Reading a table of films that contain phosphorus: electron affinity, band gap and surface energy

The electron affinity, band gap and surface energy of 14 films that contain phosphorus appear in the table that follows. They come from calculations with PBE, carried out in Quantum ESPRESSO.

| crystal | crystal structure | film | electron affinity (eV) | band gap (eV) | surface energy (J/m²) |
|---|---|---|---|---|---|
| BP(110) | zinc blende | 11.3 Å | 5.30 | 0.253 | 1.963 |
| Mg3PN(100) | Pnma | 8.9 Å | 2.39 | 0.994 | 1.038 |
| Ga6AsP5(100) | C2 | 5.9 Å | 4.87 | 0.412 | 0.783 |
| Al3GaAs3P(010) | Cm | 10.0 Å | 4.45 | 0.862 | 0.719 |
| AlGaInP3(010) | Imm2 | 8.0 Å | 4.10 | 1.285 | 0.709 |
| Al3B2As3P2(11-20) | R3m | 7.5 Å | 4.41 | 0.819 | 0.666 |
| AlGa2P2N(100) | Imm2 | 3.6 Å | 4.13 | 1.119 | 0.616 |
| AlGa4P5(100) | I-4m2 | 3.9 Å | 3.73 | 1.966 | 0.603 |
| Al3Ga2As2P3(100) | Imm2 | 4.0 Å | 3.65 | 2.039 | 0.591 |
| AlGa2As2P(010) | Imm2 | 18.0 Å | 4.16 | 0.972 | 0.556 |
| AlIn4As4P(11-20) | R3m | 6.4 Å | 4.49 | 0.583 | 0.528 |
| GaInP2(100) | Pmn2_1 | 8.1 Å | 3.75 | 1.709 | 0.517 |
| Ga3In2P5(100) | Imm2 | 4.0 Å | 3.70 | 1.866 | 0.508 |
| AlIn4As3P2(11-20) | R3m | 4.2 Å | 3.57 | 1.765 | 0.391 |

The band gap and the electron affinity broadly move in opposite directions: the crystals with a larger band gap are, for the most part, those with a smaller electron affinity. Compare AlGa4P5(100) with Mg3PN(100): AlGa4P5(100) has the larger band gap, 1.966 eV as against 0.994 eV, and yet its electron affinity (3.73 eV) is larger than that of Mg3PN(100) (2.39 eV). At one end of the range of electron affinities stands BP(110), with 5.30 eV. At the other end is Mg3PN(100), with 2.39 eV.